The table below lists the basal-plane Drude plasma energy and elastic constant C33 of 8 crystals that contain zinc, calculated with PBEsol in VASP 6.6.1.

| crystal | structure | basal-plane Drude plasma energy (eV) | C33 (GPa) |
|---|---|---|---|
| Ti3Zn2W | P4/mmm | 4.089 | 170.4 |
| Na2Zn | I4/mcm | 4.229 | 59.2 |
| ZnPt | P4/mmm | 6.762 | 243.2 |
| ZnPd | P4/mmm | 6.212 | 189.9 |
| Y3Mg2Zn | P-3m1 | 3.210 | 104.5 |
| Zn3Pt | P-6m2 | 6.446 | 209.9 |
| ZnNi | P4/mmm | 5.491 | 201.3 |
| YZn5 | P6/mmm | 4.766 | 185.9 |

With a basal-plane Drude plasma energy of 6.762 eV, ZnPt stands at the top of the set. Y3Mg2Zn stands at the bottom, with 3.210 eV. The data suggest a general tendency: where the basal-plane Drude plasma energy is higher, the elastic constant C33 is usually higher too.

An exception is Na2Zn. Its basal-plane Drude plasma energy (4.229 eV) is higher than that of Ti3Zn2W (4.089 eV), yet its elastic constant C33, 59.2 GPa, is lower than the 170.4 GPa of Ti3Zn2W. A steady rise in basal-plane Drude plasma energy is seen when one element is exchanged for the one below it in its group: ZnNi 5.491 eV, ZnPd 6.212 eV, ZnPt 6.762 eV.